Here we turn to 20 crystals that contain caesium. Their band gap and mean nearest-neighbour distance, as listed in the table, come from calculations with PBE performed in VASP. Only the mean atomic mass is independent of the calculations. It is obtained from the formula of each crystal.

```
crystal        structure  mean atomic mass (u)  band gap (eV)  mean nearest-neighbour distance (Å)
Cs4InAgH8           Cmmm                    54           0.00                                 2.20
CsCuBr3         P6_3/mmc                    87           0.00                                 2.86
CsLaP2O7          P4/mmm                    41           0.00                                 1.92
CsBi2        cubic Laves                   184           0.00                                 3.67
Cs2ZrCl2F4        P4/mmm                    56           0.00                                 2.56
Cs2WCl2F4         P4/mmm                    66           0.00                                 2.53
CsInCl3         P6_3/mmc                    71           0.00                                 3.00
Cs2PbPBr            Cmmm                   117           0.00                                 3.13
CsKINO8            I-4m2                    37           0.00                                 1.82
Cs2InAuI6         P4/mmm                   134           0.00                                 3.20
Cs2Ni2PdSe4         C2/m                    90           0.66                                 2.67
Cs2BiPO4              C2                    71           1.85                                 2.16
Cs2SeBr6           Fm-3m                    92           1.92                                 2.91
Cs2NaBiI6         I4/mmm                   126           2.11                                 3.36
CsLiTa2O6            R3m                    60           2.93                                 2.02
CsKLaAgCl6         F-43m                    63           3.46                                 2.98
CsLi2I3             Immm                    88           3.68                                 3.02
CsRbMg2Br6         P-6m2                    75           3.92                                 2.93
Cs2Sr2I3Cl3        P-4m2                    93           3.93                                 3.24
CsKLiLaCl6         F-43m                    53           4.59                                 2.86
```

Crystals with a higher mean atomic mass tend to have a larger mean nearest-neighbour distance as well. A comparison of Cs2BiPO4 with CsKLiLaCl6 runs the other way. With 71 u against 53 u, the mean atomic mass of Cs2BiPO4 is higher, while its mean nearest-neighbour distance, 2.16 Å against 2.86 Å, is smaller.